This table collects effective electron mass, minimum direct gap and effective hole mass for 13 crystals of space group P3m1, all obtained from r2SCAN calculations in VASP 6.6.1. The crystal structures were relaxed beforehand with a different method, PBE.

| crystal | electron mass (mₑ) | minimum direct gap (eV) | hole mass (mₑ) |
|---|---|---|---|
| Al2GaSb2As | 0.1 | 0.452 | 0.134 |
| Na3Li3Bi2 | 0.1 | 0.617 | 0.215 |
| ZnCdSe2 | 0.1 | 1.151 | 0.315 |
| Zn2TeSe | 0.1 | 0.921 | 0.268 |
| Al3Sb2As | 0.1 | 0.736 | 0.206 |
| AlGaInP3 | 0.1 | 1.397 | 0.262 |
| Al6Sb2As3P | 0.2 | 0.793 | 0.286 |
| YGa2N3 | 0.2 | 1.790 | 2.447 |
| AlInP2 | 0.4 | 1.655 | 0.312 |
| MgZn2SnO4 | 0.5 | 0.793 | 0.955 |
| ZnSnO2 | 0.6 | 0.947 | 0.805 |
| LaScO3 | 1.0 | 4.081 | 1.918 |
| Ba2SrTi3O9 | 1.4 | 2.972 | 1.415 |

Most crystals with a larger minimum direct gap also show a larger effective hole mass. One exception is AlGaInP3 against MgZn2SnO4: AlGaInP3 has the larger minimum direct gap (1.397 eV against 0.793 eV), yet its effective hole mass is smaller (0.262 mₑ against 0.955 mₑ). The minimum direct gap ranges from 0.452 eV for Al2GaSb2As to 4.081 eV for LaScO3. Averaged over the 4 crystals that contain oxygen, the minimum direct gap is 2.198 eV. Over the remaining crystals it is 1.057 eV.